Calculated net spin moment per atom and band gap of single layers

Below are net spin moment per atom and band gap for 9 single layers, as obtained from calculations with HSE06 in VASP 6.6.1. Prior to these calculations, all structures had been relaxed with PBEsol.

```
crystal    net moment per atom (μB)  band gap (eV)
VNi3Te8                         0.1          0.000
CdFePBr                         0.8          0.000
MnFeP2S6                        0.9          0.000
CrTe2                           1.0          0.000
MnBiSbTe4                       0.7          1.081
CrPS4                           0.5          2.159
Na2ReBr6                        0.3          2.894
CrBrO                           1.0          2.989
CdNi2Br6                        0.4          3.515
```

Separating the 4 crystals that contain bromine from the others gives mean band gaps of 2.349 eV and 0.648 eV, respectively. In this table, band gap and net spin moment per atom appear unrelated.